A survey of volume per atom and density in crystals of 5 elements

The table below lists the calculated volume per atom and density of 21 crystals of 5 elements, obtained with rVV10 in VASP 6.6.1. Note on the columns: the mean atomic mass is derived from the formula, not from the calculations.

| crystal | structure | volume per atom (Å³) | density (g/cm³) | mean atomic mass (u) |
|---|---|---|---|---|
| Au2Bi2PNCl2 | R3m | 24.968 | 7.71 | 116 |
| WMo2Te2Se2S2 | P3m1 | 22.574 | 6.97 | 95 |
| Nb2WMoSe6S2 | Pmm2 | 21.488 | 6.46 | 84 |
| Nb2WMoSe6S2 | Pm | 21.516 | 6.45 | 84 |
| BaCaInRuO6 | F-43m | 13.845 | 5.87 | 49 |
| BaCaGaRuO6 | F-43m | 12.612 | 5.85 | 44 |
| BaCaRuBO6 | F-43m | 10.985 | 5.82 | 39 |
| SrCaHfAlO6 | F-43m | 12.438 | 5.73 | 43 |
| BaCaAlRuO6 | F-43m | 12.046 | 5.53 | 40 |
| ScAlGaInO6 | R3 | 11.030 | 5.31 | 35 |
| Ge4TeSeSO | Pm | 24.014 | 4.71 | 68 |
| Ag2C2SN2O | Pm | 17.290 | 3.79 | 39 |
| MnCrAl2Cl4O4 | Fmm2 | 15.668 | 3.24 | 31 |
| H2C6S2I2O | P-1 | 16.658 | 3.13 | 31 |
| PTeH2C8F3 | P-1 | 13.205 | 2.63 | 21 |
| H2C5S2BrN2 | P2_1/c | 14.812 | 2.19 | 20 |
| PH2C8SF3 | P-1 | 12.118 | 1.99 | 15 |
| PH2C8OF3 | P-1 | 11.568 | 1.93 | 13 |
| H3C8NOF2 | P2_1/c | 9.943 | 1.86 | 11 |
| H5C9SClO | P-1 | 10.807 | 1.78 | 12 |
| H10C14SNO | P2_1/c | 9.705 | 1.52 | 9 |

Among these crystals, Au2Bi2PNCl2 has the largest volume per atom at 24.968 Å³, while H10C14SNO has the smallest at 9.705 Å³. Broadly, crystals with a larger volume per atom also tend to have a higher mean atomic mass. Still, there are departures from the trend, such as H2C5S2BrN2 and BaCaAlRuO6. Here H2C5S2BrN2 has the larger volume per atom, at 14.812 Å³ against 12.046 Å³, while its mean atomic mass is lower, at 20 u against 40 u. The series BaCaAlRuO6 12.046 Å³, BaCaGaRuO6 12.612 Å³, BaCaInRuO6 13.845 Å³ shows the volume per atom growing steadily as one element moves down its group.